For this exercise we take 15 point defects in crystals that contain niobium and tabulate their maximum gap near the Fermi level, change in volume per atom and distance to the site's neighbours, values that were calculated with r2SCAN using the unnamed code.

```
crystal    crystal structure                      defect  max. gap near the Fermi level (eV)  change in volume (%)  mean distance to neighbours (Å)
Lu2TaNbO8                 P2  Br-doped, cell of 24 atoms                                 3.2                12.617                            2.566
Sr2NbAlO6              Fm-3m  Cl-doped, cell of 40 atoms                                 3.3                 3.593                            2.263
Ba3Nb2O8                R-3m                     12.5% S                                 4.2                10.229                            2.317
NbGaO4                  C2/m  Se-doped, cell of 36 atoms                                 2.3                 3.873                            2.362
LaNbO4                I4_1/a  Ge-doped, cell of 48 atoms                                 4.5                -0.459                            1.778
Ba2LaNbO6               C2/m   P-doped, cell of 40 atoms                                 1.4                 3.278                            2.538
Na2TaNbO6                 R3   N-doped, cell of 30 atoms                                 1.1                 0.783                            2.041
TaNb2N3                   Cm                     16.7% W                                 0.6                -0.358                            2.199
ScNbO4                  P2/c                     12.5% V                                 3.0                -1.053                            1.924
NbAlO4                  C2/m  Se-doped, cell of 48 atoms                                 2.8                 3.074                            2.283
LiNbO3                   R3c  Pd-doped, cell of 70 atoms                                 1.1                 1.363                            2.312
LiNbO2              P6_3/mmc                    6.25% Se                                 1.7                 6.393                            2.393
LaYNb2O8                  C2                      25% Zr                                 4.0                 0.591                            2.022
NbInO4                  P2/c  Ge-doped, cell of 24 atoms                                 3.1                -2.745                            2.025
LiNb3O8                 Cmcm  Pt-doped, cell of 48 atoms                                 1.8                -0.332                            1.974
```

- There is a general tendency for the change in volume per atom to be larger in crystals whose distance to the site's neighbours is larger, even if not every pair follows it.
- A case that runs against it is P-doped Ba2LaNbO6, whose distance to the site's neighbours of 2.538 Å exceeds the 2.317 Å of Ba3Nb2O8 with 12.5% S, while its change in volume per atom of 3.278 % is smaller than the value for Ba3Nb2O8 with 12.5% S, 10.229 %.
- The distance to the site's neighbours ranges from 1.778 Å for Ge-doped LaNbO4 up to 2.566 Å for Br-doped Lu2TaNbO8.